A table of Poisson's ratio and maximum zone-centre phonon frequency without LO shift for crystals of three elements

For 9 crystals of three elements, the Poisson's ratio and maximum zone-centre phonon frequency without LO shift were computed with SevenNet-l3i5. The program used was SevenNet. The table summarises the results.

```json
[
  {"crystal": "NbSbO5 (Cc)", "Poisson's ratio": 0.25, "max. phonon at Γ, no LO shift (cm⁻¹)": 888.5},
  {"crystal": "Ge2SnS3 (P-3m1)", "Poisson's ratio": 0.29, "max. phonon at Γ, no LO shift (cm⁻¹)": 255.9},
  {"crystal": "TiGeC2 (P3m1)", "Poisson's ratio": 0.35, "max. phonon at Γ, no LO shift (cm⁻¹)": 645.9},
  {"crystal": "TaVCo6 (P-6m2)", "Poisson's ratio": 0.37, "max. phonon at Γ, no LO shift (cm⁻¹)": 290.2},
  {"crystal": "AlGaAu (half-Heusler)", "Poisson's ratio": 0.44, "max. phonon at Γ, no LO shift (cm⁻¹)": 175.2},
  {"crystal": "HfMoN (P3m1)", "Poisson's ratio": 0.37, "max. phonon at Γ, no LO shift (cm⁻¹)": 536.4},
  {"crystal": "ZnCuO2 (P4/mmm)", "Poisson's ratio": 0.36, "max. phonon at Γ, no LO shift (cm⁻¹)": 706.6},
  {"crystal": "CoRu5Sn6 (C2/m)", "Poisson's ratio": 0.38, "max. phonon at Γ, no LO shift (cm⁻¹)": 234.1},
  {"crystal": "ZrGeO4 (P2_1/m)", "Poisson's ratio": 0.29, "max. phonon at Γ, no LO shift (cm⁻¹)": 831.3}
]
```

Of the crystals in the table, AlGaAu has the highest Poisson's ratio, 0.44, and NbSbO5 has the lowest, 0.25. Broadly speaking, the maximum zone-centre phonon frequency without LO shift decreases as the Poisson's ratio increases in this set, so that a higher Poisson's ratio generally means a lower maximum zone-centre phonon frequency without LO shift. Not every crystal fits this picture. For ZnCuO2 the Poisson's ratio is 0.36, which is higher than the 0.29 of Ge2SnS3, but for Ge2SnS3 the maximum zone-centre phonon frequency without LO shift is 255.9 cm⁻¹, and that of ZnCuO2, 706.6 cm⁻¹, is higher. The 3 crystals that contain oxygen have a mean Poisson's ratio of 0.30, while the others have a mean of 0.37.